Defect formation energy, maximum shift of a host atom and outward shift of the neighbours for a set of barium vacancies

The defect formation energy, maximum shift of a host atom and outward shift of the neighbours of 17 barium vacancies are collected here. Each value is the result of a calculation with SevenNet-0 in SevenNet.

```
crystal	crystal structure	defect	defect formation energy (eV)	max. shift of a host atom (Å)	mean outward shift of neighbours (Å)
BaO2	Immm	Ba vacancy, −1.6% biaxial strain in the (100) plane, cell of 23 atoms	-0.19	0.301	0.2
Ba2CuO2F	R-3m	Ba vacancy, cell of 41 atoms	4.80	0.379	0.3
BaF2	fluorite	Ba vacancy, cell of 23 atoms	0.72	0.330	0.3
BaSrTi2O6	I4mm	Ba vacancy, cell of 39 atoms	7.84	0.082	0.0
Ba3CaH8	Pm-3m	Ba vacancy, cell of 47 atoms	4.22	0.327	0.3
Ba2YNbO6	Fm-3m	Ba vacancy, cell of 29 atoms	8.02	0.144	0.1
Ba2TaBiO6	I4/m	Ba vacancy, cell of 29 atoms	6.17	0.564	0.1
BaFe2As2	I4/mmm	Ba vacancy, cell of 24 atoms	2.59	0.129	0.0
Ba3HfPb2O9	P4/mmm	Ba vacancy (site 1 of 2), cell of 29 atoms	8.18	0.212	0.1
Ba3Ti2TaO9	P4/mmm	Ba vacancy (site 1 of 2), cell of 29 atoms	3.46	0.201	0.0
Ba2CuBrO2	R-3m	Ba vacancy, cell of 23 atoms	5.30	0.374	0.4
BaTiO3	P4mm	Ba vacancy, cell of 29 atoms	8.14	0.106	0.1
BaAgAs	P6_3/mmc	Ba vacancy, cell of 23 atoms	3.13	0.081	0.0
BaZrO3	cubic perovskite	Ba vacancy, cell of 39 atoms	7.65	0.121	0.1
BaCuF4	Cmc2_1	Ba vacancy, cell of 23 atoms	9.60	0.389	0.2
Ba2TiTaO6	P4/mmm	Ba vacancy, cell of 29 atoms	2.55	0.253	0.0
BaGa6Ag	P4/mmm	Ba vacancy, cell of 31 atoms	2.47	0.078	0.0
```

Crystals with a larger maximum shift of a host atom tend to have a larger outward shift of the neighbours as well. Not every crystal fits. The Ba vacancy in Ba2TiTaO6 has the larger maximum shift of a host atom (0.253 Å, against 0.106 Å for the Ba vacancy in BaTiO3) but the smaller outward shift of the neighbours (0.0 Å, against 0.1 Å). Crystals that contain copper, 3 in all, average 0.381 Å in maximum shift of a host atom, against 0.209 Å for the rest. These energies are for neutral defects. The pure elements serve as the source and sink of atoms.